**Volume per atom and density of crystals of space group Pmma**

For 12 crystals of space group Pmma, we calculate the volume per atom and density with PBEsol, running the calculations in VASP 6.6.1, and collect the results in the table below. One column, the mean atomic mass, stands apart: the formula determines it, not the calculations.

```
crystal	mean atomic mass (u)	volume per atom (Å³)	density (g/cm³)
In2AgAu	133.62	21.910	10.13
HfTi2SiS8	46.57	19.152	4.04
InAg	111.34	19.731	9.37
TiCo4Mo	63.26	11.659	9.01
TiPd	77.14	15.069	8.50
TiGeO4	30.75	11.011	4.64
AuTe2I	144.77	29.870	8.05
Ni2BC	35.05	7.816	7.45
WMo3	117.92	15.453	12.67
TaNbO4F2	46.98	15.122	5.16
SbTe2I	125.97	34.875	6.00
CuAg	85.71	14.080	10.11
```

Crystals with a larger volume per atom mostly have a higher mean atomic mass as well. Compare HfTi2SiS8 with CuAg. The volume per atom is larger for HfTi2SiS8, 19.152 Å³ against 14.080 Å³, and still the mean atomic mass of HfTi2SiS8 is lower: 46.57 u against 85.71 u. The largest volume per atom belongs to SbTe2I (34.875 Å³) and the smallest to Ni2BC (7.816 Å³).